# Calculated degree of spin polarisation near the Fermi level, density of states near the Fermi level and maximum atomic spin moment for crystals of space group P4mm

The table below lists the degree of spin polarisation near the Fermi level, density of states near the Fermi level and maximum atomic spin moment of 6 crystals of space group P4mm, calculated with RPBE in SIESTA 5.4.2. I should mention that the geometries were relaxed with PBE before these calculations were done. The mean atomic mass in the table is not a result of the calculations. It follows directly from the formula.

```
crystal	mean atomic mass (u)	degree of spin polarisation (%)	DOS within 0.2 eV of the Fermi level (states/eV per atom)	max. spin moment of an atom (μB)
Ti3CoRuMo	66.59	3.8	0.755	0.62
Ga2Fe3Co3Ir2	86.82	29.2	0.442	3.04
Ga2Fe3Co3Rh2	68.96	34.4	0.473	3.08
Ga2Fe3Co3Ag2	69.95	43.7	0.591	2.95
Ga2Fe3Co3Ni2	60.12	44.5	0.720	2.92
FeNi	57.27	55.9	0.748	2.73
```

Of all the crystals here, Ga2Fe3Co3Rh2 has the largest maximum atomic spin moment (3.08 μB), while Ti3CoRuMo has the smallest (0.62 μB). Crystals with a larger maximum atomic spin moment mostly have a lower density of states near the Fermi level. Ga2Fe3Co3Rh2 and Ga2Fe3Co3Ir2 go against this. The maximum atomic spin moment of Ga2Fe3Co3Rh2 is larger (3.08 μB against 3.04 μB), but its density of states near the Fermi level is higher than that of Ga2Fe3Co3Ir2 (0.473 states/eV per atom against 0.442 states/eV per atom). With maximum atomic spin moments of 2.95 μB and 2.92 μB, Ga2Fe3Co3Ag2 and Ga2Fe3Co3Ni2 hardly differ in this respect. In density of states near the Fermi level, though, they are clearly apart: 0.591 states/eV per atom for Ga2Fe3Co3Ag2 and 0.720 states/eV per atom for Ga2Fe3Co3Ni2.